# Crystals that contain niobium: volume per atom and density

The 18 crystals that contain niobium in the table are listed with their volume per atom and density. These were obtained from calculations with LDA in VASP 6.6.1. Unlike the other columns, the mean atomic mass is fixed by the chemical formula.

```json
[
  {"crystal": "TiNbCrN3 (P-3m1)", "mean atomic mass (u)": 39.1, "volume per atom (Å³)": 9.3, "density (g/cm³)": 6.969},
  {"crystal": "YNbO4 (P-4m2)", "mean atomic mass (u)": 41.0, "volume per atom (Å³)": 11.1, "density (g/cm³)": 6.123},
  {"crystal": "NbSi2C3 (P3m1)", "mean atomic mass (u)": 30.9, "volume per atom (Å³)": 11.4, "density (g/cm³)": 4.492},
  {"crystal": "NbB (rock salt)", "mean atomic mass (u)": 51.9, "volume per atom (Å³)": 11.8, "density (g/cm³)": 7.298},
  {"crystal": "TaNbIn2O8 (P2)", "mean atomic mass (u)": 52.6, "volume per atom (Å³)": 11.8, "density (g/cm³)": 7.404},
  {"crystal": "NbMn2 (P6_3/mmc)", "mean atomic mass (u)": 67.6, "volume per atom (Å³)": 12.5, "density (g/cm³)": 8.998},
  {"crystal": "HfNbCr2Al2C2 (P3m1)", "mean atomic mass (u)": 56.7, "volume per atom (Å³)": 12.7, "density (g/cm³)": 7.398},
  {"crystal": "Nb2AlN (P6_3/mmc)", "mean atomic mass (u)": 56.7, "volume per atom (Å³)": 13.7, "density (g/cm³)": 6.884},
  {"crystal": "NbAl3Pt2 (Pmc2_1)", "mean atomic mass (u)": 94.0, "volume per atom (Å³)": 15.0, "density (g/cm³)": 10.408},
  {"crystal": "TaNb5P6 (Cm)", "mean atomic mass (u)": 69.3, "volume per atom (Å³)": 15.4, "density (g/cm³)": 7.493},
  {"crystal": "NbW2 (CdI2 type)", "mean atomic mass (u)": 153.5, "volume per atom (Å³)": 16.0, "density (g/cm³)": 15.967},
  {"crystal": "Ta2NbAl6 (C222)", "mean atomic mass (u)": 68.5, "volume per atom (Å³)": 16.2, "density (g/cm³)": 7.018},
  {"crystal": "Ta3NbW4 (Pmmm)", "mean atomic mass (u)": 171.4, "volume per atom (Å³)": 16.2, "density (g/cm³)": 17.514},
  {"crystal": "Ta3Nb3W2 (Pmmm)", "mean atomic mass (u)": 148.7, "volume per atom (Å³)": 16.7, "density (g/cm³)": 14.785},
  {"crystal": "TiNb3 (P4/mmm)", "mean atomic mass (u)": 81.6, "volume per atom (Å³)": 16.8, "density (g/cm³)": 8.089},
  {"crystal": "HfNbV2S8 (P2/m)", "mean atomic mass (u)": 52.5, "volume per atom (Å³)": 17.4, "density (g/cm³)": 5.000},
  {"crystal": "NbReSe3S (P3m1)", "mean atomic mass (u)": 91.3, "volume per atom (Å³)": 19.3, "density (g/cm³)": 7.863},
  {"crystal": "Nb3Br8 (R-3m)", "mean atomic mass (u)": 83.5, "volume per atom (Å³)": 24.2, "density (g/cm³)": 5.726}
]
```

- Crystals with a higher mean atomic mass mostly have a larger volume per atom as well.
- Compare NbAl3Pt2 with HfNbV2S8: the mean atomic mass is 94.0 u and 52.5 u, so NbAl3Pt2 has the higher mean atomic mass. The volume per atom of NbAl3Pt2 (15.0 Å³) is nevertheless smaller than that of HfNbV2S8 (17.4 Å³).
- Another counterexample: the mean atomic mass is higher for Ta3NbW4 (171.4 u) than for Nb3Br8 (83.5 u), whereas the volume per atom is smaller for Ta3NbW4 (16.2 Å³) than for Nb3Br8 (24.2 Å³).
- The volume per atom ranges from 9.3 Å³ for TiNbCrN3 to 24.2 Å³ for Nb3Br8.